Calculations with PET-OMAD-S+D3(BJ) in UPET provide the density and bulk modulus of the 12 crystals of space group R3m gathered in the table below.

| crystal | density (g/cm³) | bulk modulus (GPa) |
|---|---|---|
| In7Sb2As5 | 5.81 | 55 |
| AlBAsN | 4.35 | 155 |
| Al7Sb2As5 | 4.02 | 66 |
| AlIn3Sb3As | 5.55 | 52 |
| Al2GaIn2N5 | 5.68 | 169 |
| WPBr | 9.03 | 69 |
| AsPTe2Se | 6.36 | 56 |
| AlIn4Sb3P2 | 5.31 | 54 |
| Ga7Sb2As5 | 5.58 | 64 |
| ScBi2SbS6 | 5.74 | 46 |
| Al2GaIn2As5 | 4.99 | 65 |
| BiSb3S6 | 5.60 | 47 |

The highest bulk modulus in the table belongs to Al2GaIn2N5 and the lowest to ScBi2SbS6, the two values being 169 GPa and 46 GPa. No clear connection between the density and the bulk modulus can be made out in this table.